Computed mean nearest-neighbour distance and density of states near the Fermi level of films that contain indium

Using PBEsol within VASP, we calculated the mean nearest-neighbour distance and density of states near the Fermi level of 11 films that contain indium. The results are collected in the table.

| crystal | crystal structure | film | mean nearest-neighbour distance (Å) | DOS within 0.2 eV of the Fermi level (states/eV per atom) |
|---|---|---|---|---|
| Al2In(0001) | – | 8 Å, Al at the surface | 3.0442 | 0.474 |
| GaIn2Sb2N(100) | I-4m2 | 8.2 Å | 2.3908 | 0.177 |
| GaInTe2(11-20) | R-3m | 6.4 Å | 2.8068 | 0.305 |
| TaInSe2(11-20) | P-6m2 | 8.5 Å | 2.6278 | 0.546 |
| Cr2In(110) | I4/mmm | 4.3 Å | 2.2929 | 1.023 |
| In2BSb3(100) | Imm2 | 6.3 Å | 2.4581 | 0.265 |
| HfIn(010) | Pnma | 8.2 Å | 2.8738 | 1.051 |
| In3Ni2(0001) | P-3m1 | 10.5 Å | 2.6204 | 0.462 |
| GaIn2Te3(100) | C2/m | 12.8 Å | 2.8929 | 0.393 |
| InAg3(111) | Cu3Au type | 7.2 Å | 2.9035 | 0.464 |
| InNiAg(11-20) | P3m1 | 8.9 Å | 2.6307 | 0.517 |

Among the crystals considered, Al2In(0001) has the largest mean nearest-neighbour distance (3.0442 Å), while Cr2In(110) has the smallest (2.2929 Å). A comparison of the density of states near the Fermi level with the mean nearest-neighbour distance yields no discernible pattern across this set.